### Table of surface energy and mean nearest-neighbour distance for films with (110) faces

For 6 films with (110) faces, the surface energy and mean nearest-neighbour distance were calculated with PET-OMat-S, using UPET, and are given below.

| crystal | crystal structure | film | surface energy (J/m²) | mean nearest-neighbour distance (Å) |
|---|---|---|---|---|
| SiO2(110) | rutile | 8.9 Å | 1.18 | 1.75 |
| NiCuSi(110) | half-Heusler | 9.5 Å | 1.38 | 2.32 |
| Fe5Co2Ni3(110) | P2/m | 4.3 Å | 2.25 | 2.40 |
| V2RuMo(110) | Heusler | 8.5 Å | 2.70 | 2.54 |
| TiRu(110) | CsCl type | 8.7 Å | 2.52 | 2.60 |
| Li2AuSn(110) | F-43m | 4.6 Å | 0.58 | 2.68 |

The mean nearest-neighbour distance ranged from 1.75 Å for SiO2(110) to 2.68 Å for Li2AuSn(110). The surface energy and the mean nearest-neighbour distance appeared unrelated across the table.